### Calculated degree of spin polarisation near the Fermi level, net spin moment per atom and elastic constant C11 of crystals of space group F-43m

Here we collect the degree of spin polarisation near the Fermi level, net spin moment per atom and elastic constant C11 of 6 crystals of space group F-43m. The values come from calculations with PBEsol, run in VASP 6.6.1. Calculations of this kind cannot tell whether each crystal can be made. Some of them are known only on paper.

| crystal | degree of spin polarisation (%) | net moment per atom (μB) | C11 (GPa) |
|---|---|---|---|
| CoNiCuSn | 23 | 0.101 | 163.26 |
| LiTiFePt | 56 | 0.145 | 190.30 |
| AlCoNiRu | 18 | 0.467 | 246.23 |
| MnFePdSi | 58 | 1.234 | 270.89 |
| MnCoRhGe | 87 | 1.250 | 285.18 |
| MnCoOsSi | 98 | 1.000 | 367.92 |

In most cases, a higher elastic constant C11 comes with a larger net spin moment per atom. MnCoOsSi and MnFePdSi break the pattern. The elastic constant C11 is 367.92 GPa for MnCoOsSi and 270.89 GPa for MnFePdSi. The net spin moment per atom is 1.000 μB for MnCoOsSi and 1.234 μB for MnFePdSi, so that of MnCoOsSi is smaller. A mean elastic constant C11 of 308.00 GPa holds for the 3 crystals that contain manganese. The other crystals have a mean elastic constant C11 of 199.93 GPa.